Calculations with r2SCAN in GPAW were carried out for 15 films with (11-20) faces, and the resulting electron affinity, ionisation energy and minimum direct gap are tabulated below. Relaxation of the crystal structures had been carried out with PBE in advance.

```
crystal           crystal structure              film  electron affinity (eV)  ionisation energy (eV)  minimum direct gap (eV)
Li3P(11-20)                P6_3/mmc             4.2 Å                   2.106                   3.187                     1.08
AlN(11-20)                 wurtzite             9.4 Å                   2.533                   6.067                     3.53
Mg3TeSeS(11-20)                P3m1             8.6 Å                   3.114                   5.992                     2.88
ZnBeTeS(11-20)                  R3m             7.8 Å                   3.218                   5.576                     2.48
SiGe3(11-20)                   P3m1  10.0 Å, H-capped                   3.355                   4.718                     1.54
Zn2SeS(11-20)                  P3m1             5.9 Å                   3.398                   6.346                     2.95
LiBC(11-20)                P6_3/mmc             4.1 Å                   3.431                   3.873                     0.74
GaIn2As2P(11-20)               P3m1             4.2 Å                   3.551                   5.525                     2.10
LiGaAsI(11-20)                  R3m             8.3 Å                   3.643                   5.297                     1.65
Al2GaAsP2(11-20)               P3m1             3.9 Å                   3.651                   6.020                     2.50
GaAs(11-20)                wurtzite            10.1 Å                   3.896                   5.390                     1.49
Al2BiAs(11-20)                  R3m             8.6 Å                   3.928                   4.914                     1.43
GaAlAs2(11-20)                  R3m             8.1 Å                   4.041                   5.468                     1.76
GeTe(11-20)                     R3m            12.7 Å                   4.104                   4.930                     0.86
GaAlP2(11-20)                  P3m1             5.8 Å                   4.537                   5.978                     1.71
```

Crystals with a higher ionisation energy tend to have a larger minimum direct gap as well. GeTe(11-20) does not follow this tendency. Compared with SiGe3(11-20), it has the higher ionisation energy (4.930 eV against 4.718 eV), but the smaller minimum direct gap (0.86 eV against 1.54 eV). GaAlP2(11-20) and GaIn2As2P(11-20) also run counter to the tendency, since for GaAlP2(11-20) a higher ionisation energy (5.978 eV vs. 5.525 eV for GaIn2As2P(11-20)) is accompanied by a smaller minimum direct gap (1.71 eV vs. 2.10 eV for GaIn2As2P(11-20)). The ionisation energy ranges from 3.187 eV for Li3P(11-20) to 6.346 eV for Zn2SeS(11-20).